### Volume per atom and longitudinal speed of sound for crystals of space group P4/mmm

For 8 crystals of space group P4/mmm, the table reports volume per atom and longitudinal speed of sound. All entries come from MACE-MPA-0 calculations run in MACE.

| crystal | volume per atom (Å³) | longitudinal speed of sound (km/s) |
|---|---|---|
| La2NiSiO6 | 11.357 | 7.0 |
| AlNi | 12.002 | 6.7 |
| Ga2CoIr | 13.314 | 4.8 |
| Co2AgW | 13.380 | 4.9 |
| Ti2AlCo | 14.419 | 6.1 |
| Ba2TaAsO6 | 14.645 | 5.4 |
| GaPd5P | 15.154 | 4.8 |
| Li6BiSb | 18.288 | 3.9 |

Among all entries, La2NiSiO6 shows the highest longitudinal speed of sound (7.0 km/s) and Li6BiSb the lowest (3.9 km/s). Volume per atom and longitudinal speed of sound tend to move in opposite directions here: where the volume per atom is larger, the longitudinal speed of sound is usually lower. For Ba2TaAsO6 (volume per atom 14.645 Å³, longitudinal speed of sound 5.4 km/s) and Ga2CoIr (volume per atom 13.314 Å³, longitudinal speed of sound 4.8 km/s), the tendency fails: the larger volume per atom belongs to Ba2TaAsO6, yet its longitudinal speed of sound is higher.